**Distance to the site's neighbours, change in volume per atom and substitution energy in a set of bismuth-doped crystals**

The table lists the distance to the site's neighbours, change in volume per atom and substitution energy of 8 bismuth-doped crystals. All values were calculated with PET-OMat-S in UPET.

| crystal | crystal structure | defect | mean distance to neighbours (Å) | change in volume (%) | substitution energy (eV) |
|---|---|---|---|---|---|
| CaMn2Sb2 | P-3m1 | Bi-doped, cell of 30 atoms | 2.819 | 0.24 | 0.50 |
| Si2GeSn | P3m1 | Bi-doped, cell of 36 atoms | 2.802 | 1.97 | 1.16 |
| AlGa2As3 | P3m1 | Bi-doped, cell of 24 atoms | 2.675 | 2.98 | 1.21 |
| Au2S | Pn-3m | Bi-doped, cell of 24 atoms | 2.647 | 6.15 | 2.13 |
| Cd4Hg2Se5S | P3m1 | Bi-doped, cell of 36 atoms | 2.859 | 1.71 | 2.40 |
| ZrTiGe2O8 | Immm | Bi-doped, cell of 36 atoms | 2.207 | 4.13 | 2.59 |
| HfSiC2 | R3m | Bi-doped, +2.25% biaxial strain in the (0001) plane, cell of 28 atoms | 2.280 | 0.84 | 3.53 |
| ZrHfO4 | Cmmm | Bi-doped, cell of 24 atoms | 2.247 | 2.68 | 7.82 |

In most cases, the crystal with the higher substitution energy has the smaller distance to the site's neighbours. Bi-doped Cd4Hg2Se5S and Bi-doped Si2GeSn form an exception. Bi-doped Cd4Hg2Se5S has the higher substitution energy of the two, with 2.40 eV against 1.16 eV. Its distance to the site's neighbours, however, is larger, with 2.859 Å against 2.802 Å. Among these crystals, the substitution energy is highest for Bi-doped ZrHfO4 (7.82 eV). It is lowest for Bi-doped CaMn2Sb2 (0.50 eV).

Every defect is neutral. The pure elements serve as the source and sink of the exchanged atoms.